Crystals that contain cadmium compared by density and band gap

Calculated values of density and band gap for 20 crystals that contain cadmium are collected in the table. The calculations used r2SCAN in the unnamed code.

| crystal | structure | density (g/cm³) | band gap (eV) |
|---|---|---|---|
| Cd6As3P | R-3m | 6.1 | 0.00 |
| AlCd | R-3m | 6.0 | 0.00 |
| Cd3SnTe2S2 | P4/mmm | 6.3 | 0.00 |
| ZnCd2Hg3Te3S3 | Cm | 6.5 | 0.00 |
| Th2Cd | I4/mcm | 10.7 | 0.00 |
| CdPbP2 | I-42d | 5.9 | 0.00 |
| CdAg2SnTe4 | I-42m | 5.9 | 0.15 |
| GaCdSbTe | R3m | 5.6 | 0.26 |
| CdCu2SnS4 | I-42m | 4.8 | 0.29 |
| Ce2CdSnO6 | R3 | 6.7 | 0.72 |
| CdCu2SiTe4 | I-42m | 5.8 | 0.74 |
| Cd2Pb2TeS3 | R3m | 5.5 | 1.01 |
| CdHg2Te3 | C2 | 7.5 | 1.09 |
| Cd2SeS | I-42d | 5.2 | 1.26 |
| ZnCd2Te3 | Cmc2_1 | 5.7 | 1.37 |
| MgCd2Se3 | Cc | 4.8 | 1.74 |
| MgCd5S6 | P3m1 | 4.3 | 1.83 |
| Mg2Cd2SiSnO8 | Imm2 | 5.6 | 2.02 |
| Mg2CdSeS2 | Cmc2_1 | 3.4 | 2.95 |
| Mg5CdS6 | Cm | 2.6 | 3.51 |

- On the whole, the crystals with a higher density are those with a smaller band gap, with some exceptions.
- Against the trend, the band gap of CdHg2Te3 (1.09 eV) is larger than that of CdPbP2 (0.00 eV), even though the density of CdHg2Te3 is higher, 7.5 g/cm³ against 5.9 g/cm³.
- Taking the 5 crystals that contain magnesium as one group, their mean band gap is 2.41 eV, against 0.46 eV for the rest.